Calculated band gap, ionisation energy, electron affinity and surface energy for films with (11-20) faces that contain antimony

This update covers 14 films with (11-20) faces that contain antimony, with the band gap, ionisation energy, electron affinity and surface energy of each calculated with PBE in CP2K.

| crystal | crystal structure | film | band gap (eV) | ionisation energy (eV) | electron affinity (eV) | surface energy (J/m²) |
|---|---|---|---|---|---|---|
| K2Sn2SbAs(11-20) | P3m1 | 6.5 Å | 0.54 | 3.4 | 2.819 | 0.311 |
| Zr2Rh2BiSb(11-20) | R3m | 9.0 Å | 0.23 | 4.0 | 3.794 | 1.397 |
| TlSbTe2(11-20) | R-3m | 9.0 Å | 0.88 | 4.6 | 3.693 | 0.187 |
| CaZrSb2(11-20) | R-3m | 4.2 Å | 0.87 | 4.6 | 3.759 | 0.649 |
| GaInSbAs(11-20) | R3m | 6.5 Å | 0.22 | 4.8 | 4.541 | 0.344 |
| Ga2In3Sb2As3(11-20) | R3m | 8.8 Å | 0.78 | 4.8 | 3.994 | 0.362 |
| GaInSb2(11-20) | P3m1 | 6.8 Å | 0.57 | 4.9 | 4.309 | 0.323 |
| Cd2AgAuSb2(11-20) | R3m | 4.7 Å | 1.31 | 4.9 | 3.584 | 0.275 |
| In2SbP(11-20) | P3m1 | 8.9 Å | 0.98 | 5.0 | 4.008 | 0.286 |
| HfZnSb2(11-20) | R3m | 4.5 Å | 0.61 | 5.1 | 4.447 | 0.227 |
| Al3In2SbAs4(11-20) | R3m | 8.5 Å | 1.13 | 5.1 | 3.976 | 0.489 |
| Al2GaSb3(11-20) | P3m1 | 4.4 Å | 1.33 | 5.1 | 3.803 | 0.420 |
| Al3Sb2As(11-20) | P3m1 | 4.3 Å | 1.65 | 5.4 | 3.779 | 0.454 |
| SrSb2O6(11-20) | P-31m | 8.1 Å | 1.75 | 7.2 | 5.420 | 1.118 |

None of the other crystals reaches the surface energy of Zr2Rh2BiSb(11-20), which is 1.397 J/m², and none goes below that of TlSbTe2(11-20), which is 0.187 J/m². Across these crystals, the surface energy does not follow the band gap in any obvious direction.